## Volume per atom and elastic constant C11 in a set of crystals of space group R3m

Here we have 13 crystals of space group R3m, and for each of them the volume per atom and elastic constant C11 as calculated with PET-OMat-S. The calculations were run in UPET.

```
crystal      volume per atom (Å³)  C11 (GPa)
AlCoNi2                    11.536     274.32
Zn5AlAgSn                  18.240      75.39
CrCd2NiPt2                 19.927     125.90
Al5AsP4                    21.389     147.71
InBSbAs                    22.051     115.19
Ga7As3P4                   22.084     131.93
GeSn2C                     22.819      95.90
BaZn2Ni                    23.148      90.04
CdNiSe2                    23.762      73.06
InCuSe2                    25.297      86.56
In5As3P2                   28.348      94.48
GaIn4Sb2As3                31.059      78.40
LiSbTe2                    37.038      32.26
```

As a rule, though not a strict one, the crystals with a larger volume per atom are those with a lower elastic constant C11. The tendency does not always hold. For GeSn2C the volume per atom is 22.819 Å³, for Zn5AlAgSn it is 18.240 Å³. The elastic constant C11 of GeSn2C is 95.90 GPa, which is higher than the 75.39 GPa of Zn5AlAgSn. The highest elastic constant C11 in the table belongs to AlCoNi2, at 274.32 GPa, and the lowest to LiSbTe2, at 32.26 GPa. Averaged over the 3 crystals that contain aluminium, the elastic constant C11 comes to 165.81 GPa. For the remaining crystals the mean is 92.37 GPa.

These results say nothing about whether every crystal here can be made, and some of them exist only on paper.